Calculated effective hole mass, effective electron mass and band gap of crystals of space group Imm2

The table below lists the calculated effective hole mass, effective electron mass and band gap of 21 crystals of space group Imm2, obtained with PBE in GPAW. Before these calculations, all structures were relaxed with a different method, PBEsol. The mean atomic mass is not a calculated result: it follows directly from the formula.

```
crystal     hole mass (mₑ)  electron mass (mₑ)  mean atomic mass (u)  band gap (eV)
Cd4HgTe5              0.11               0.040                 128.8            0.4
Zn2HgTe2Se            0.09               0.041                 110.9            0.3
AlGaInAs3             0.10               0.043                  72.7            0.6
Ga5As3P2              0.14               0.065                  63.5            1.0
Al2Ga3As5             0.15               0.068                  63.8            1.1
AlGaTlP3              0.18               0.092                  65.7            0.9
MgCd2Se3              0.32               0.118                  81.0            1.2
MgZn2Se3              0.32               0.133                  65.3            1.7
Al7GaAs6P2            0.25               0.207                  48.1            1.3
SiGe2SnO8             1.36               0.254                  35.0            1.8
Ge2N2O                1.37               0.336                  37.9            2.8
SiGeSnCO8             2.87               0.379                  30.0            2.1
BaSrCdO3              1.40               0.399                  64.2            0.8
Au4Br3Cl              0.77               0.630                 132.9            1.9
Au4BrCl3              0.75               0.747                 121.8            1.9
SrCaTi2O6             1.79               0.760                  31.9            2.2
LaLuAl2O6             0.99               0.880                  46.4            4.5
BaTi2SnO6             0.87               0.899                  44.8            1.4
Hf2TiSiO8             1.82               1.366                  46.7            2.3
CaSi6N8               1.54               1.458                  21.4            3.2
HfTiSi2O8             1.70               2.016                  34.2            1.9
```

Next, set effective electron mass against effective hole mass. On the whole, the crystals with a larger effective electron mass are those with a larger effective hole mass. Compare BaTi2SnO6 with SiGeSnCO8. With 0.899 mₑ against 0.379 mₑ, BaTi2SnO6 has the larger effective electron mass, and still its effective hole mass is smaller: 0.87 mₑ against 2.87 mₑ.